### Mean nearest-neighbour distance and lattice parameter c computed for crystals of space group Pbcn

Below you will find 14 crystals of space group Pbcn, each with its mean nearest-neighbour distance and lattice parameter c as calculated in UPET with PET-OMat-S.

| crystal | mean nearest-neighbour distance (Å) | c (Å) |
|---|---|---|
| Y2O3 | 2.2418 | 5.9000 |
| Ta2B | 2.2340 | 5.5535 |
| In2O3 | 2.1702 | 5.6832 |
| W2B | 2.1543 | 5.3739 |
| SnO2 | 2.0665 | 5.3076 |
| ZrO2 | 2.0581 | 5.2796 |
| HfO2 | 2.0473 | 5.2529 |
| TaBiO4 | 2.0250 | 5.2266 |
| Mn2N | 1.9251 | 4.8485 |
| MgH2 | 1.9174 | 4.9383 |
| TiO2 | 1.8796 | 4.9317 |
| Al2O3 | 1.8755 | 4.9821 |
| Fe2N | 1.8713 | 4.7308 |
| SiO2 | 1.7790 | 4.5299 |

The mean nearest-neighbour distance and the lattice parameter c mostly move together in this table, with a larger mean nearest-neighbour distance usually meaning a larger lattice parameter c. The tendency does not hold for Mn2N and Al2O3. Although Mn2N has a larger mean nearest-neighbour distance (1.9251 Å against 1.8755 Å), its lattice parameter c (4.8485 Å) is smaller than that of Al2O3 (4.9821 Å).